Fermi velocity and mean nearest-neighbour distance for a set of crystals that contain tin

For 10 crystals that contain tin, the Fermi velocity and mean nearest-neighbour distance were calculated with PBEsol using the unnamed code. The results are collected in the following table.

```
crystal,structure,mean Fermi velocity (×10⁵ m/s),mean nearest-neighbour distance (Å)
LaSn3,Cu3Au type,6.22,3.346
LiAg2Sn,Heusler,11.96,2.837
Zr3Sn,I4/mmm,3.23,3.042
Sn2C,antifluorite,7.55,2.710
AgPd2Sn,Heusler,9.42,2.768
Si2Sn,P6/mmm,10.99,2.638
Ag2AuSn,P-6m2,11.46,2.880
Cu3Sn,I4/mmm,9.82,2.683
SnSe,CsCl type,7.69,3.118
TiSnS,P3m1,3.96,2.548
```

Comparing the mean nearest-neighbour distance with the Fermi velocity across the table reveals no clear pattern.